For 12 crystals of three elements, we calculated the densities of states near the Fermi level with rev-vdW-DF2 in Quantum ESPRESSO 7.5, and the results are collected below. No calculation is needed for the mean atomic mass, which is fixed by the chemical formula.

```
crystal   structure  DOS within 0.2 eV of the Fermi level (states/eV per atom)  mean atomic mass (u)
B2SbN3         Fmm2                                                       0.06                  30.9
InB3N4        P-6m2                                                       0.08                  25.4
Ge2PbC3        P3m1                                                       0.19                  64.7
CoPSe3          R-3                                                       0.23                  65.4
Ga4Te5Se         Cm                                                       0.29                  99.6
TaReSe4        P2/m                                                       0.33                 113.8
HfTaSe4       P-3m1                                                       0.39                 112.6
NbMoSe4       P-6m2                                                       0.47                  84.1
AgInTe2         R3m                                                       0.51                 119.5
ZrWS4          P2/m                                                       0.54                  67.2
ReMoTe4         R3m                                                       0.74                 132.1
TaNbTe4       P-6m2                                                       0.99                 130.7
```

Crystals with a higher mean atomic mass mostly show a higher density of states near the Fermi level as well, with some exceptions. This does not hold for TaReSe4 and ZrWS4. The mean atomic mass of TaReSe4 is higher (113.8 u against 67.2 u), but its density of states near the Fermi level of 0.33 states/eV per atom is lower than the 0.54 states/eV per atom of ZrWS4.